Calculated elastic constant C11, longitudinal speed of sound and maximum zone-centre phonon frequency without LO shift of crystals of space group P6_3/mmc that contain boron

The elastic constant C11, longitudinal speed of sound and maximum zone-centre phonon frequency without LO shift of 6 crystals of space group P6_3/mmc that contain boron are collected here. Each value is the result of a calculation with MACE-MPA-0 in MACE.

```json
[
  {"crystal": "Zr2InB", "C11 (GPa)": 137.89, "longitudinal speed of sound (km/s)": 4.845, "max. phonon at Γ, no LO shift (cm⁻¹)": 419.60},
  {"crystal": "Ti2InB", "C11 (GPa)": 192.14, "longitudinal speed of sound (km/s)": 5.898, "max. phonon at Γ, no LO shift (cm⁻¹)": 438.34},
  {"crystal": "Ti2AlB", "C11 (GPa)": 158.08, "longitudinal speed of sound (km/s)": 6.913, "max. phonon at Γ, no LO shift (cm⁻¹)": 469.78},
  {"crystal": "Nb2BAs", "C11 (GPa)": 315.30, "longitudinal speed of sound (km/s)": 6.735, "max. phonon at Γ, no LO shift (cm⁻¹)": 485.09},
  {"crystal": "Cr2AlB", "C11 (GPa)": 316.27, "longitudinal speed of sound (km/s)": 8.135, "max. phonon at Γ, no LO shift (cm⁻¹)": 615.48},
  {"crystal": "TaB2", "C11 (GPa)": 607.00, "longitudinal speed of sound (km/s)": 7.532, "max. phonon at Γ, no LO shift (cm⁻¹)": 804.95}
]
```

The maximum zone-centre phonon frequency without LO shift ranges from 419.60 cm⁻¹ for Zr2InB to 804.95 cm⁻¹ for TaB2. Crystals with a higher elastic constant C11 tend to have a higher maximum zone-centre phonon frequency without LO shift as well. Ti2InB and Ti2AlB go against this. Although Ti2InB has the higher elastic constant C11 of the two (192.14 GPa and 158.08 GPa), its maximum zone-centre phonon frequency without LO shift of 438.34 cm⁻¹ is lower than the 469.78 cm⁻¹ of Ti2AlB.